# Calculated band gap, refractive index at 193 nm and refractive index at 589 nm of crystals of space group I4_1md

The band gap, refractive index at 193 nm and refractive index at 589 nm given here for 6 crystals of space group I4_1md are results of PBEsol calculations run in VASP 6.6.1.

```
crystal  band gap (eV)  refractive index at 193 nm  refractive index at 589 nm
Bi2Te3            0.00                       1.035                         4.7
Sb2Te3            0.00                       0.993                         4.5
TaP               0.00                       2.467                         4.3
In2Te3            1.18                       1.198                         3.5
Ga2TeS2           1.99                       1.955                         3.3
Al2Te3            1.56                       1.301                         3.3
```

The refractive index at 589 nm tends to fall as the band gap rises across the table.